### Calculated formation energy, mean nearest-neighbour distance and density of states near the Fermi level for crystals of four elements

The numbers below are calculated, not measured: formation energy, mean nearest-neighbour distance and density of states near the Fermi level for 7 crystals of four elements, obtained with WC in SIESTA.

```json
[
  {"crystal": "Sr2NbBiO6", "structure": "P4/mmm", "formation energy (eV/atom)": -2.3944, "mean nearest-neighbour distance (Å)": 2.23, "DOS within 0.2 eV of the Fermi level (states/eV per atom)": 0.122},
  {"crystal": "NaLaSn2S6", "structure": "P4/mmm", "formation energy (eV/atom)": -0.8687, "mean nearest-neighbour distance (Å)": 2.71, "DOS within 0.2 eV of the Fermi level (states/eV per atom)": 0.197},
  {"crystal": "GaSb2AsP2", "structure": "P3m1", "formation energy (eV/atom)": 0.1111, "mean nearest-neighbour distance (Å)": 2.53, "DOS within 0.2 eV of the Fermi level (states/eV per atom)": 0.228},
  {"crystal": "TiVPb2O6", "structure": "P4/mmm", "formation energy (eV/atom)": -2.2700, "mean nearest-neighbour distance (Å)": 2.10, "DOS within 0.2 eV of the Fermi level (states/eV per atom)": 0.300},
  {"crystal": "InNi2CuSb", "structure": "P3m1", "formation energy (eV/atom)": -0.0536, "mean nearest-neighbour distance (Å)": 2.53, "DOS within 0.2 eV of the Fermi level (states/eV per atom)": 0.370},
  {"crystal": "La2TiBiO6", "structure": "P4/mmm", "formation energy (eV/atom)": -2.5109, "mean nearest-neighbour distance (Å)": 2.17, "DOS within 0.2 eV of the Fermi level (states/eV per atom)": 0.509},
  {"crystal": "TiAl4CoNi2", "structure": "Pm", "formation energy (eV/atom)": -0.3010, "mean nearest-neighbour distance (Å)": 2.42, "DOS within 0.2 eV of the Fermi level (states/eV per atom)": 0.591}
]
```

Looking down the columns, crystals with a larger mean nearest-neighbour distance usually also show a higher formation energy. Compare NaLaSn2S6 with GaSb2AsP2. Although NaLaSn2S6 has the larger mean nearest-neighbour distance, 2.71 Å against 2.53 Å, its formation energy of −0.8687 eV/atom is lower than that of GaSb2AsP2, 0.1111 eV/atom.

The 3 crystals that contain oxygen have a mean formation energy of −2.3918 eV/atom, and the rest have a mean of −0.2781 eV/atom. In this set, GaSb2AsP2 has the highest formation energy, 0.1111 eV/atom, and La2TiBiO6 the lowest, −2.5109 eV/atom.